Crystals of four elements: density of states near the Fermi level, volume per atom and density

Below are 11 crystals of four elements with their density of states near the Fermi level, volume per atom and density. All values are calculated: PBEsol, run in VASP 6.6.1.

```
crystal             DOS within 0.2 eV of the Fermi level (states/eV per atom)  volume per atom (Å³)  density (g/cm³)
ZrHf2MoN4 (P3m1)                                                         0.40                11.377             11.0
NiPtSiGe (P4mm)                                                          0.27                13.644             10.8
Ti2Co3PtSi2 (Pm)                                                         0.79                12.585              8.6
LiAl2CuPd4 (R-3m)                                                        0.41                13.317              8.6
Mg2CdSnO4 (P4/mmm)                                                       0.11                12.547              5.7
KYCu2O4 (Amm2)                                                           0.26                13.174              5.0
MnMoB2O6 (R-3)                                                           0.44                 9.525              4.7
Si4Ge2SnC3 (R3m)                                                         0.16                15.217              4.5
TiCoNiSi6 (P3m1)                                                         0.25                13.856              4.4
KTiSn2O6 (Amm2)                                                          0.21                19.352              3.6
Cs2TiPCl (P-6m2)                                                         0.55                35.773              3.5
```

Where the density is higher, the volume per atom is mostly smaller. NiPtSiGe and MnMoB2O6 go against this. NiPtSiGe has the higher density (10.8 g/cm³ against 4.7 g/cm³), yet its volume per atom is larger: 13.644 Å³ against 9.525 Å³. NiPtSiGe is denser than MnMoB2O6 even though its volume per atom is larger. Its atoms are heavier on average (89 u against 27 u). Since density is mean atomic mass over volume per atom, that accounts for the difference. I split the table: 4 crystals contain titanium, with a mean volume per atom of 20.392 Å³. The rest have a mean of 12.686 Å³. The volume per atom ranges from 9.525 Å³ for MnMoB2O6 to 35.773 Å³ for Cs2TiPCl.